**Table of density and lattice parameter a for crystals of space group P6_3mc that contain antimony**

Below are density and lattice parameter a for 8 crystals of space group P6_3mc that contain antimony. Every value comes from PET-MAD-S 1.6 calculations done in UPET.

```
crystal   density (g/cm³)   a (Å)
KSnSb                 4.2  4.4494
LiBeSb                4.5  4.1613
NaSnSb                4.7  4.3187
SrIn2SbP              5.2  4.3202
ScVSbP                5.6  3.6339
VSbC2                 5.9  3.3698
BeAgSb                6.6  4.4168
BeAuSb                8.9  4.3738
```

Range of lattice parameter a: from 3.3698 Å for VSbC2 up to 4.4494 Å for KSnSb. No clear relation between lattice parameter a and density shows up in this table. Although BeAgSb and BeAuSb hardly differ in lattice parameter a (4.4168 Å versus 4.3738 Å), their density values, 6.6 g/cm³ and 8.9 g/cm³, are clearly different.